Mean nearest-neighbour distance and surface energy in a set of films that contain germanium

Here we look at 15 films that contain germanium. Their mean nearest-neighbour distance and surface energy were calculated with PET-OMat-S in UPET and are given in the table.

| crystal | crystal structure | film | mean nearest-neighbour distance (Å) | surface energy (J/m²) |
|---|---|---|---|---|
| Ge2SnTe2Se(010) | Cm | 4.2 Å | 2.738 | 0.153 |
| GeSb2Te4(10-11) | R-3m | 7.5 Å | 2.858 | 0.157 |
| Sr2LiGe3(010) | Pnnm | 5.9 Å | 2.816 | 0.349 |
| Ge7C(11-20) | P3m1 | 3.8 Å | 2.255 | 0.480 |
| GeC3(100) | Imm2 | 7.1 Å | 1.598 | 0.558 |
| NiPtSiGe(100) | P2_1 | 9.7 Å | 2.407 | 0.692 |
| Si2GeC(11-20) | R3m | 3.6 Å | 1.939 | 0.814 |
| Ni3Ge2(11-20) | P-6m2 | 3.9 Å | 2.390 | 1.156 |
| CoPtSiGe(100) | Pmn2_1 | 3.5 Å | 2.351 | 1.168 |
| Ge2N2O(110) | Cmc2_1 | 4.9 Å | 1.771 | 1.262 |
| RuGe(110) | CsCl type | 4.3 Å | 2.594 | 1.335 |
| TiSiGe(110) | F222 | 6.4 Å | 2.473 | 1.468 |
| Co2NiSiGe(11-20) | P3m1 | 3.8 Å | 2.329 | 1.576 |
| Hf2CoCuGe2(11-20) | R3m | 6.2 Å | 2.468 | 1.826 |
| Ni3Ge(311) | Cu3Au type | 4.3 Å | 2.359 | 1.844 |

The mean nearest-neighbour distance spans from 1.598 Å for GeC3(100) to 2.858 Å for GeSb2Te4(10-11). The mean nearest-neighbour distance does not follow the surface energy in any obvious direction for this set.